**Table of crystals that contain aluminium with their computed longitudinal speed of sound, mean nearest-neighbour distance and estimated Vickers hardness**

The table below lists 15 crystals that contain aluminium with their longitudinal speed of sound, mean nearest-neighbour distance and estimated Vickers hardness. All of these values come from PBEsol calculations run in the unnamed plane-wave code.

| crystal | structure | longitudinal speed of sound (km/s) | mean nearest-neighbour distance (Å) | estimated Vickers hardness (GPa) |
|---|---|---|---|---|
| AlIn2Sb3 | Imm2 | 3.83 | 2.72 | 3.52 |
| AlGa3In2Sb6 | P3m1 | 3.85 | 2.68 | 3.75 |
| AlGa2Sb3 | C222_1 | 4.27 | 2.65 | 4.61 |
| Al2Ga2Sb3As | R3m | 4.54 | 2.58 | 4.86 |
| Al2SbAs | Pmn2_1 | 5.14 | 2.51 | 5.07 |
| Al4Ga2Sb3P3 | Pm | 5.34 | 2.45 | 5.51 |
| AlInBSb3 | Cm | 4.36 | 2.44 | 4.93 |
| Al2Ga4As5P | C222 | 5.33 | 2.42 | 6.52 |
| Al4SbAsP2 | Cm | 6.14 | 2.41 | 5.88 |
| AlGaInAsP2 | Cm | 5.45 | 2.41 | 5.95 |
| AlInP2 | R3m | 5.84 | 2.41 | 5.72 |
| AlGa5As3P3 | Cm | 5.58 | 2.38 | 7.07 |
| Al2PN | Pmn2_1 | 8.16 | 2.02 | 7.75 |
| Al3InN4 | P-43m | 8.29 | 1.94 | 14.47 |
| Al2InN3 | Cmc2_1 | 7.75 | 1.92 | 13.19 |

The estimated Vickers hardness spans from 3.52 GPa for AlIn2Sb3 up to 14.47 GPa for Al3InN4. The estimated Vickers hardness and the mean nearest-neighbour distance mostly pull in opposite directions here. Where the estimated Vickers hardness is higher, the mean nearest-neighbour distance is usually smaller. One pair that breaks the pattern is Al2Ga4As5P and Al4SbAsP2. The estimated Vickers hardness of Al2Ga4As5P is 6.52 GPa and that of Al4SbAsP2 is 5.88 GPa, yet the mean nearest-neighbour distance of Al2Ga4As5P, 2.42 Å, is larger than the 2.41 Å of Al4SbAsP2. If we split the table, the 3 crystals that contain nitrogen average 11.80 GPa in estimated Vickers hardness, and the others average 5.28 GPa.